# Volume per atom and density for a set of crystals of two elements

We report calculated volume per atom and density for 10 crystals of two elements. Calculations used BEEF-vdW in VASP. Unlike the other columns, the mean atomic mass follows from the chemical formula rather than from calculation.

```json
[
  {"crystal": "GaF", "structure": "zinc blende", "volume per atom (Å³)": 24.1, "mean atomic mass (u)": 44.4, "density (g/cm³)": 3.05},
  {"crystal": "Al2O3", "structure": "R-3c", "volume per atom (Å³)": 8.8, "mean atomic mass (u)": 20.4, "density (g/cm³)": 3.87},
  {"crystal": "BaS", "structure": "rock salt", "volume per atom (Å³)": 34.1, "mean atomic mass (u)": 84.7, "density (g/cm³)": 4.12},
  {"crystal": "HgSe", "structure": "zinc blende", "volume per atom (Å³)": 31.9, "mean atomic mass (u)": 139.8, "density (g/cm³)": 7.27},
  {"crystal": "BAs", "structure": "zinc blende", "volume per atom (Å³)": 14.1, "mean atomic mass (u)": 42.9, "density (g/cm³)": 5.06},
  {"crystal": "ScF3", "structure": "ReO3 type", "volume per atom (Å³)": 17.1, "mean atomic mass (u)": 25.5, "density (g/cm³)": 2.48},
  {"crystal": "ScS", "structure": "rock salt", "volume per atom (Å³)": 17.9, "mean atomic mass (u)": 38.5, "density (g/cm³)": 3.57},
  {"crystal": "HgTe", "structure": "zinc blende", "volume per atom (Å³)": 38.4, "mean atomic mass (u)": 164.1, "density (g/cm³)": 7.11},
  {"crystal": "HfS2", "structure": "CdI2 type", "volume per atom (Å³)": 24.2, "mean atomic mass (u)": 80.9, "density (g/cm³)": 5.56},
  {"crystal": "InAs", "structure": "wurtzite", "volume per atom (Å³)": 30.3, "mean atomic mass (u)": 94.9, "density (g/cm³)": 5.20}
]
```

Among the listed crystals, density is highest for HgSe (7.27 g/cm³) and lowest for ScF3 (2.48 g/cm³). The data show a general trend of mean atomic mass rising with density.

Al2O3 deviates from this trend: its density (3.87 g/cm³) exceeds that of GaF (3.05 g/cm³), yet its mean atomic mass (20.4 u) is lower than that of GaF (44.4 u). The volume per atom of GaF (24.1 Å³) exceeds that of Al2O3 (8.8 Å³). Because density is mean atomic mass over volume per atom, this is why GaF is less dense although its atoms are heavier.